This table summarises the surface energy and mean nearest-neighbour distance of 13 films with (11-20) faces. Each value comes from a PET-OMAD-S calculation run in UPET 0.3.1.

| crystal | crystal structure | film | surface energy (J/m²) | mean nearest-neighbour distance (Å) |
|---|---|---|---|---|
| GeSiC2(11-20) | R3m | 9.5 Å | 2.07 | 1.7075 |
| CdGeN2(11-20) | P3m1 | 6.6 Å | 0.70 | 1.8971 |
| TiAlBi2O6(11-20) | R-3 | 8.3 Å | 0.64 | 1.9309 |
| TiBeB(11-20) | P-6m2 | 9.8 Å | 3.44 | 2.0063 |
| TaNbN(11-20) | P3m1 | 4.6 Å | 2.78 | 2.0533 |
| LuYO3(11-20) | P-3m1 | 7.2 Å | 1.27 | 2.1522 |
| MgS2(11-20) | R-3m | 21.9 Å | 0.65 | 2.2400 |
| Al3InBAs5(11-20) | R3m | 5.9 Å | 0.53 | 2.3239 |
| Ga2AsP(11-20) | R3m | 8.0 Å | 0.73 | 2.3601 |
| AlGa3SbAs3(11-20) | P3m1 | 4.1 Å | 0.52 | 2.4324 |
| SnTeSe(11-20) | P3m1 | 10.3 Å | 0.36 | 2.7425 |
| HgCdTe2(11-20) | R3m | 4.7 Å | 0.18 | 2.7438 |
| BaSn5(11-20) | P6/mmm | 8.0 Å | 0.46 | 3.1203 |

Of the crystals listed, TiBeB(11-20) has the highest surface energy (3.44 J/m²) and HgCdTe2(11-20) the lowest (0.18 J/m²). Crystals with a higher surface energy generally have a smaller mean nearest-neighbour distance, although the trend is not without exceptions. The tendency does not hold for TaNbN(11-20) and CdGeN2(11-20). The surface energy is 2.78 J/m² for TaNbN(11-20) and 0.70 J/m² for CdGeN2(11-20), while the mean nearest-neighbour distance is 2.0533 Å and 1.8971 Å respectively, so the mean nearest-neighbour distance of TaNbN(11-20) is larger.